**The band gap and effective electron mass of crystals of space group Cm**

The table lists the band gap and effective electron mass of 8 crystals of space group Cm, calculated with mBJ in VASP. The crystal structures were relaxed beforehand with PBE. Unlike the other columns, the mean atomic mass comes directly from the formula, not from the calculations.

```
crystal,band gap (eV),mean atomic mass (u),electron mass (mₑ)
Ge2BiSbSe5,0.51,97,0.203
In2SbP,0.33,96,0.043
AlIn3Sb2P2,0.74,85,0.081
Sn4Se5S3,1.04,80,0.407
Al3InSb2P2,1.45,63,0.291
LuGa3O6,4.49,48,0.417
Al4Ga3InAs2P6,2.04,48,0.255
TiSiN2O,2.97,24,2.348
```

In most cases, the band gap is larger where the effective electron mass is larger. The trend does not hold for Sn4Se5S3 and Al4Ga3InAs2P6. Although the effective electron mass of Sn4Se5S3 is larger (0.407 mₑ versus 0.255 mₑ), its band gap, 1.04 eV, is smaller than that of Al4Ga3InAs2P6, 2.04 eV.

A mean effective electron mass of 0.154 mₑ is found for the 4 crystals that contain antimony, against 0.857 mₑ for all others. At the extremes of effective electron mass lie TiSiN2O, with 2.348 mₑ, and In2SbP, with 0.043 mₑ.